Computed surface energy and mean nearest-neighbour distance of selected films with (10-10) faces

For 10 films with (10-10) faces, surface energy and mean nearest-neighbour distance were computed at the PET-OMat-S level using UPET and are summarized in the table.

| crystal | crystal structure | film | surface energy (J/m²) | mean nearest-neighbour distance (Å) |
|---|---|---|---|---|
| Mg5In(10-10) | P-62m | 9.6 Å | 0.658 | 3.0907 |
| Ba2SrPt3Sb3(10-10) | R32 | 4.5 Å | 0.469 | 2.8211 |
| CoSn(10-10) | P6/mmm | 16.6 Å | 1.103 | 2.5763 |
| Al2CuIr(10-10) | P6_3mc | 10.8 Å | 1.963 | 2.4865 |
| InNi3(10-10) | P6_3/mmc | 4.6 Å | 1.259 | 2.4253 |
| FeCo8Ni3(10-10) | P-31m | 11.1 Å | 2.511 | 2.4247 |
| YSc2N3(10-10) | P-3m1 | 11.3 Å | 2.645 | 2.1507 |
| ScInN2(10-10) | R-3m | 5.6 Å | 2.216 | 2.0996 |
| V2C(10-10) | CdI2 type | 9.9 Å | 3.161 | 1.9990 |
| V3CN2(10-10) | P-3m1 | 10.1 Å | 2.072 | 1.9421 |

In most cases the surface energy is lower where the mean nearest-neighbour distance is larger. For YSc2N3(10-10) and V3CN2(10-10) the trend does not hold: YSc2N3(10-10) has the larger mean nearest-neighbour distance (2.1507 Å, 1.9421 Å for V3CN2(10-10)), and its surface energy of 2.645 J/m² is higher than the 2.072 J/m² of V3CN2(10-10). For InNi3(10-10) and FeCo8Ni3(10-10), mean nearest-neighbour distance agrees closely (2.4253 Å against 2.4247 Å), but surface energy does not (1.259 J/m² against 2.511 J/m²).